Films that contain aluminium, calculated work function and density of states near the Fermi level

The following work function and density of states near the Fermi level values were obtained from Quantum ESPRESSO calculations with PBEsol. The set comprised 12 films that contain aluminium.

```
crystal         crystal structure                     film  work function (eV)  DOS within 0.2 eV of the Fermi level (states/eV per atom)
AlInCoNi(110)                   –   8 Å, In at the surface               4.280                                                        0.6
Al4CuPt(11-20)               R-3m                    6.2 Å               4.569                                                        0.4
AlNi(110)               CsCl type                   14.2 Å               4.822                                                        0.5
TiNbAlC(10-10)              P-3m1                   13.3 Å               3.866                                                        0.6
Al2CoCu(100)               Pmn2_1                    8.2 Å               4.659                                                        0.4
MnAl2Fe(110)               P4/mmm                    4.0 Å               4.628                                                        0.7
Nb2Al3Ga3(100)                  –   8 Å, Ga at the surface               4.431                                                        0.6
ZrAl3(100)                 I4/mmm                    6.0 Å               4.345                                                        0.7
Al5CoNi4(110)              P4/mmm                    8.0 Å               4.811                                                        0.5
Al2Ni(001)                      –  12 Å, Ni at the surface               4.539                                                        0.6
Al2CS(11-20)                  R3m                    8.5 Å               4.037                                                        0.3
Al3CoNi2(100)                Cmmm                    4.0 Å               4.802                                                        0.8
```

The work function ranged from 3.866 eV for TiNbAlC(10-10) to 4.822 eV for AlNi(110). No clear relation between the work function and the density of states near the Fermi level was found in this table. Of the entries, 5 contain nickel. Their mean work function was 4.651 eV, against 4.362 eV for the others. Al5CoNi4(110) and Al3CoNi2(100) had nearly the same work function (4.811 eV and 4.802 eV) but clearly different density of states near the Fermi level: 0.5 states/eV per atom against 0.8 states/eV per atom.